I calculated the bulk modulus, elastic constant C33 and elastic constant C13 of 14 crystals that contain rubidium with PBEsol in the unnamed code, and the results are in the table below.

```
crystal               bulk modulus (GPa)  C33 (GPa)  C13 (GPa)
Rb4TaGaF12 (P-3m1)                  13.9      13.02          7
Cs5RbI6 (P-3m1)                     10.2      13.23          9
Rb4VGaF12 (P-3m1)                   13.8      13.47          6
Cs5RbBr6 (P-3m1)                    12.7      17.05         11
Rb3Cr2Cl9 (P6_3/mmc)                12.7      25.05          5
Cs5RbF6 (P-3m1)                     25.9      36.84         21
RbBiTe2 (P6_3/mmc)                  27.3      45.20         18
RbLuAsI (R3m)                       28.9      48.22         16
RbO2 (I4/mmm)                       25.3      81.54          5
Rb2AgPdF6 (I4/mmm)                  52.9      97.28         32
Rb2KNb3O9 (P3m1)                   112.9     218.84         51
RbKNb2O6 (R3m)                     117.3     223.25         56
Rb2KTaNb2O9 (P3m1)                 125.1     238.07         60
Rb2PdC2 (P-3m1)                     35.1     253.04         10
```

Rb2KTaNb2O9 has the highest bulk modulus in the table, 125.1 GPa, and Cs5RbI6 the lowest, 10.2 GPa. There is a general tendency for the elastic constant C33 and the bulk modulus to rise together, though not in every case. Compare Cs5RbBr6 and Rb4TaGaF12: the elastic constant C33 is higher for Cs5RbBr6 (17.05 GPa, against 13.02 GPa), but the bulk modulus is lower (12.7 GPa, against 13.9 GPa). For the 3 crystals that contain niobium, the average bulk modulus is 118.4 GPa. For all the others it is 23.5 GPa.